We calculated the maximum atomic spin moment, density of states near the Fermi level and surface energy of 6 films that contain cobalt. The calculations used PBE and were run in VASP.

| crystal | crystal structure | film | max. spin moment of an atom (μB) | DOS within 0.2 eV of the Fermi level (states/eV per atom) | surface energy (J/m²) |
|---|---|---|---|---|---|
| Fe2Co(110) | Cmme | 4.6 Å | 2.83 | 1.05 | 2.450 |
| MnCoP(010) | Pnma | 6.9 Å | 3.32 | 0.68 | 2.142 |
| Co2Cu(100) | I4/mmm | 6.4 Å | 1.84 | 0.95 | 2.090 |
| HfCo(110) | CsCl type | 13.4 Å | 0.90 | 0.71 | 1.688 |
| AlCo2Cu2(001) | I4/mmm | 21.9 Å | 0.88 | 1.07 | 1.520 |
| CoF3(10-10) | R-3c | 7.4 Å | 3.01 | 0.52 | 0.309 |

The density of states near the Fermi level is highest for AlCo2Cu2(001) (1.07 states/eV per atom) and lowest for CoF3(10-10) (0.52 states/eV per atom). As a tendency, the density of states near the Fermi level is lower in crystals whose maximum atomic spin moment is larger. Compare Fe2Co(110) with HfCo(110). The maximum atomic spin moment is 2.83 μB for Fe2Co(110) and 0.90 μB for HfCo(110). The density of states near the Fermi level is 1.05 states/eV per atom for Fe2Co(110) and 0.71 states/eV per atom for HfCo(110), so it is higher for the crystal with the larger maximum atomic spin moment.